# Films that contain tungsten: surface energy, work function and density of states near the Fermi level

This screening covers 9 films that contain tungsten. For each crystal, the surface energy, work function and density of states near the Fermi level were computed at the PBEsol level using VASP 6.6.1.

| crystal | crystal structure | film | surface energy (J/m²) | work function (eV) | DOS within 0.2 eV of the Fermi level (states/eV per atom) |
|---|---|---|---|---|---|
| WSO(100) | Cmmm | 6.9 Å | 0.858 | 5.064 | 0.8 |
| IrWO4(010) | Cmmm | 10.0 Å | 1.099 | 4.801 | 0.4 |
| NbWC2(110) | P4/mmm | 8.8 Å | 1.516 | 4.010 | 0.5 |
| WSiGe(100) | C2/m | 4.1 Å | 2.034 | 4.787 | 0.5 |
| WN(11-20) | WC type | 4.3 Å | 2.258 | 4.475 | 0.7 |
| Nb2WMo2(110) | C2/m | 4.2 Å | 3.059 | 4.281 | 1.2 |
| VW2(001) | Fmmm | 19.5 Å | 3.295 | 4.882 | 0.6 |
| W3Mo2(010) | Fmmm | 8.9 Å | 3.369 | 4.852 | 0.8 |
| TaW(100) | Cmmm | 14.4 Å | 3.755 | 4.110 | 0.9 |

Of all crystals listed, WSO(100) has the largest work function (5.064 eV). NbWC2(110) has the smallest work function (4.010 eV). The data give no sign of a systematic connection between surface energy and work function.